### Computed values of formation energy, transverse speed of sound and Poisson's ratio for crystals of space group Pmmm

For this report I calculated the formation energy, transverse speed of sound and Poisson's ratio of 10 crystals of space group Pmmm with MACE-MPA-0, using MACE 0.3.16, and the results are collected in the table.

\begin{tabular}{lrrr}
\hline
crystal & formation energy (eV/atom) & transverse speed of sound (km/s) & Poisson's ratio \\
\hline
TaNb3O8 & -2.641 & 3.283 & 0.358 \\
SnSiO4 & -2.074 & 4.485 & 0.274 \\
HfTi3C2N2 & -1.365 & 5.192 & 0.212 \\
NbCoIrRu & -0.292 & 3.108 & 0.304 \\
MnFePdPt & -0.213 & 2.457 & 0.323 \\
Ta2AuPd & -0.170 & 2.044 & 0.356 \\
Ni7Cu4PdSn4 & -0.129 & 2.486 & 0.319 \\
Ta3W5 & -0.085 & 2.515 & 0.341 \\
Ni2CuIr & 0.051 & 2.631 & 0.314 \\
Ta2AgAu & 0.156 & 1.877 & 0.361 \\
\hline
\end{tabular}

As far as I can see, the formation energy tends to be lower where the transverse speed of sound is higher, with some exceptions. An example that breaks the pattern is Ni2CuIr compared with MnFePdPt. Its transverse speed of sound (2.631 km/s) is higher than that of MnFePdPt (2.457 km/s), and still its formation energy (0.051 eV/atom) is higher than the -0.213 eV/atom of MnFePdPt. HfTi3C2N2 is another exception: its transverse speed of sound is higher than that of TaNb3O8 (5.192 km/s against 3.283 km/s), but its formation energy is higher (-1.365 eV/atom against -2.641 eV/atom). At the top of the range for formation energy is Ta2AgAu with 0.156 eV/atom, and at the bottom is TaNb3O8 with -2.641 eV/atom.